Crystals of the Cu3Au type: density and volume per atom

For 18 crystals of the Cu3Au type, we calculate the density and volume per atom with PBE+D3(BJ), running the calculations in VASP 6.6.1, and collect the results in the table below. The mean atomic mass does not come from the calculations. It follows directly from the chemical formula.

| crystal | mean atomic mass (u) | density (g/cm³) | volume per atom (Å³) |
|---|---|---|---|
| AgAu3 | 175 | 17.0 | 17.1 |
| Tl3Cu | 169 | 11.4 | 24.6 |
| YPt3 | 169 | 16.6 | 16.9 |
| CuAu3 | 164 | 17.1 | 15.9 |
| TiPt3 | 158 | 17.7 | 14.9 |
| Ag3Au | 130 | 12.8 | 16.9 |
| GdIn3 | 125 | 8.6 | 24.2 |
| Sn3Te | 121 | 7.2 | 27.9 |
| InAg3 | 110 | 10.1 | 18.0 |
| Sn3Se | 109 | 7.0 | 25.8 |
| In3As | 105 | 7.1 | 24.4 |
| Sn3O | 93 | 7.3 | 21.1 |
| TiRh3 | 89 | 10.7 | 13.8 |
| Ca3Lu | 74 | 3.3 | 36.8 |
| ZnGe3 | 71 | 6.6 | 17.8 |
| ScGa3 | 64 | 6.3 | 16.6 |
| Al3Pd | 47 | 5.2 | 14.9 |
| S3O | 28 | 3.6 | 12.8 |

The densities scatter without a clear trend when we order the crystals by volume per atom. Density follows from two numbers: the mean atomic mass divided by the volume per atom. With mass in u and volume in Å³, multiplying the ratio by 1.6605 gives the density in g/cm³. The volume per atom ranges from 12.8 Å³ for S3O up to 36.8 Å³ for Ca3Lu. Among the crystals, 3 contain tin. Their mean volume per atom is 24.9 Å³, against 19.0 Å³ for all the others. Similar volumes per atom do not guarantee similar densities. Ag3Au has 16.9 Å³ and 12.8 g/cm³, while ScGa3 has 16.6 Å³ and 6.3 g/cm³.